### Density and volume per atom of crystals of space group I-4m2

Here are the density and volume per atom of 11 crystals of space group I-4m2, as obtained from CHGNet 0.3.0 calculations with the chgnet package. The mean atomic mass follows from the formula alone and was not computed.

```
crystal,density (g/cm³),volume per atom (Å³),mean atomic mass (u)
MnFeNi2,8.34,11.36,57.04
GeSb2Te4,6.05,32.41,118.08
GeSnO4,5.58,12.66,42.56
InSi,5.51,21.52,71.45
AlGa2N3,5.09,11.34,34.74
AlGa2Sb3,4.93,29.83,88.62
GaSi,4.72,17.19,48.90
AlGa2As3,4.56,23.74,65.20
ZrSiO4,4.32,11.75,30.55
AlGa2P3,3.44,20.88,43.23
Si2C3,3.22,9.51,18.44
```

There is a tendency for the volume per atom to be larger where the mean atomic mass is higher. An exception to this is MnFeNi2 compared with GeSnO4. Its mean atomic mass is higher (57.04 u against 42.56 u), and still its volume per atom (11.36 Å³) is smaller than that of GeSnO4 (12.66 Å³). Si2C3 sits at the low end with a volume per atom of 9.51 Å³, and GeSb2Te4 at the high end with 32.41 Å³.